## Bulk modulus, Poisson's ratio and lattice parameter a across crystals with the rock-salt structure that contain selenium, as calculated

UPET calculations at the PET-MAD-S 1.6 level supplied the bulk modulus, Poisson's ratio and lattice parameter a of the 8 crystals with the rock-salt structure that contain selenium collected here.

```
crystal,bulk modulus (GPa),Poisson's ratio,a (Å)
CdSe,63.40,0.2938,5.6815
CaSe,51.16,0.2220,5.9436
InSe,51.95,0.3153,5.8660
MgSe,65.94,0.2131,5.4762
GaSe,63.94,0.3179,5.4607
LaSe,76.86,0.3118,6.1013
GeSe,57.94,0.2357,5.6383
SnSe,50.43,0.2803,6.0295
```

Of all the crystals listed, GaSe has the highest Poisson's ratio (0.3179) and MgSe the lowest Poisson's ratio (0.2131). There is no obvious trend linking Poisson's ratio to bulk modulus among these crystals. Similar Poisson's ratios, 0.3153 for InSe and 0.3118 for LaSe, go here with clearly different bulk moduli, 51.95 GPa and 76.86 GPa.